# Fermi velocity and density in crystals of three elements

This table covers 11 crystals of three elements. It gives their Fermi velocity and density, calculated with PBE. The program was Quantum ESPRESSO. Mean atomic mass comes from the chemical formula alone, not from the calculations.

```
crystal  structure  mean Fermi velocity (×10⁵ m/s)  density (g/cm³)  mean atomic mass (u)
CdRh2Sn    Heusler                            3.70           10.778                   109
K2InTl       F-43m                            5.50            4.792                    99
Zr2HfAl    Heusler                            2.50            7.714                    97
InAuP2       P-4m2                            6.08            6.704                    93
TiTaCo2     P4/mmm                            2.67           10.661                    87
CoNiMo2       Pmmm                            3.30            9.869                    77
Al2RhMo     P4/mmm                            5.38            7.276                    63
LiGa2Ru    Heusler                            7.01            7.349                    62
TiMoC2       P-6m2                            5.60            5.814                    42
CaAlSi       P-6m2                            6.50            2.360                    32
MgSiP2        R-3m                            5.61            2.830                    29
```

In most cases a higher density goes with a lower Fermi velocity. This is a tendency, not a law. An exception: LiGa2Ru has a higher density than K2InTl (7.349 g/cm³ against 4.792 g/cm³). Its Fermi velocity is higher all the same (7.01 ×10⁵ m/s against 5.50 ×10⁵ m/s). The tendency also fails for CdRh2Sn compared with Zr2HfAl. CdRh2Sn has the higher density (10.778 g/cm³ against 7.714 g/cm³). Its Fermi velocity is nevertheless higher (3.70 ×10⁵ m/s against 2.50 ×10⁵ m/s). The Fermi velocity is highest for LiGa2Ru, 7.01 ×10⁵ m/s, and lowest for Zr2HfAl, 2.50 ×10⁵ m/s.